Below are 12 films with (100) faces that contain nitrogen. Their mean nearest-neighbour distance and surface energy come from SevenNet-0 calculations run in SevenNet 0.13.0.

```
crystal	crystal structure	film	mean nearest-neighbour distance (Å)	surface energy (J/m²)
Sc5InN6(100)	C2/m	9.6 Å	2.1419	2.3
ZrHf3Ti2N6(100)	C2/m	9.4 Å	2.1416	2.4
HfTiN(100)	Cmmm	10.4 Å	2.1386	1.7
TaNbN2(100)	Imm2	8.7 Å	2.1301	2.4
ZrHf3N4(100)	Imm2	4.8 Å	2.1118	2.1
TaMoN(100)	P4/nmm	6.2 Å	2.1112	2.4
Zr2HfTi3N6(100)	C2/m	4.7 Å	2.0704	2.3
TiMo3N2(100)	Imm2	4.2 Å	2.0494	1.8
VWN2(100)	Imm2	5.7 Å	1.9677	1.8
YAlGaN3(100)	P2_1	15.3 Å	1.9469	1.4
CsCSN(100)	Pnma	7.9 Å	1.7978	0.1
P3N5(100)	Imm2	5.2 Å	1.5587	1.5
```

The surface energy and the mean nearest-neighbour distance tend to go together. A higher surface energy usually comes with a larger mean nearest-neighbour distance. One case against the tendency: Zr2HfTi3N6(100) has a surface energy of 2.3 J/m² and HfTiN(100) one of 1.7 J/m², but the mean nearest-neighbour distance of Zr2HfTi3N6(100) (2.0704 Å) is smaller than that of HfTiN(100) (2.1386 Å).